## Table: gap between filled and empty levels and maximum atomic spin moment of point defects in crystals that contain hydrogen

Values of gap between filled and empty levels and maximum atomic spin moment were calculated for 15 point defects in crystals that contain hydrogen using HSE06 in VASP and are tabulated here. The crystal structures were relaxed with PBE before these calculations.

```
crystal	crystal structure	defect	gap between filled and empty levels (eV)	max. spin moment of an atom (μB)
GdH3O3	P6_3/m	O vacancy, cell of 27 atoms	4.911	6.9
ZrV2H2O6	–	H vacancy, sheet, cell of 32 atoms	3.438	0.9
SrMg2FeH8	P-3m1	Fe-on-Mg antisite, cell of 36 atoms	3.086	3.6
LiH2N	I-4	H vacancy (site 1 of 2), cell of 31 atoms	2.692	0.6
FeH4Cl2O2	C2/m	25% N	2.260	4.0
LiHF2	R-3m	O-doped, cell of 32 atoms	2.076	0.8
InHF2	P4/mmm	25% O	1.954	0.8
LiHS	Pcca	H vacancy (site 2 of 2), cell of 47 atoms	1.565	0.5
NaTeH6O6F	R3	H interstitial, cell of 31 atoms	1.476	0.2
ScHO2	Pnma	Sc vacancy, cell of 31 atoms	1.415	0.6
RbKH2	R-3m	H interstitial, cell of 29 atoms	1.151	0.0
Sr2H3I	P-3m1	H vacancy (12-fold site), cell of 23 atoms	0.410	0.0
LiMgH3	R3c	Mg-on-Li antisite, cell of 70 atoms	0.000	0.0
SrGaSnH	P3m1	Bi-doped, cell of 36 atoms	0.000	0.1
RbNaHI	P4mm	25% Te	0.000	0.5
```

Averaged over the 5 crystals that contain oxygen, the gap between filled and empty levels is 2.700 eV. For the rest of the table the mean is 1.293 eV. Crystals with a larger maximum atomic spin moment tend to have a larger gap between filled and empty levels as well, though not without exception. One exception is RbNaHI with 25% Te compared with the H interstitial in RbKH2. Its maximum atomic spin moment of 0.5 μB exceeds the 0.0 μB of the H interstitial in RbKH2, while its gap between filled and empty levels of 0.000 eV is smaller than the 1.151 eV of the H interstitial in RbKH2.